Table: maximum atomic spin moment and work function for films that contain silicon

The table below lists the maximum atomic spin moment and work function of 8 films that contain silicon, which I calculated with RPBE in SIESTA. The geometries used here come from an earlier relaxation with PBE, which is a different method.

| crystal | crystal structure | film | max. spin moment of an atom (μB) | work function (eV) |
|---|---|---|---|---|
| CaMnSi(100) | P4/nmm | 9.8 Å | 2.672 | 2.712 |
| MnSi(001) | P2_13 | 6.8 Å | 2.923 | 4.006 |
| HfTi2TaSi4(010) | – | 10 Å, Ta at the surface | 0.222 | 3.941 |
| ZrHfTi2Si4(010) | – | 10 Å, Zr at the surface | 0.459 | 3.313 |
| VCo2Si(110) | Heusler | 8.0 Å | 0.932 | 4.269 |
| HfTi2NbSi4(010) | – | 10 Å, Nb at the surface | 0.291 | 3.761 |
| LaMnSi2(001) | Cmcm | 8.1 Å | 3.119 | 3.175 |
| VPtSi(110) | half-Heusler | 4.1 Å | 1.402 | 4.211 |

The maximum atomic spin moment ranges from 0.222 μB for HfTi2TaSi4(010) up to 3.119 μB for LaMnSi2(001). If there is a connection between maximum atomic spin moment and work function in these crystals, the table does not show it clearly. Among the 3 crystals that contain manganese, the maximum atomic spin moment averages 2.905 μB. Among the others it averages 0.661 μB.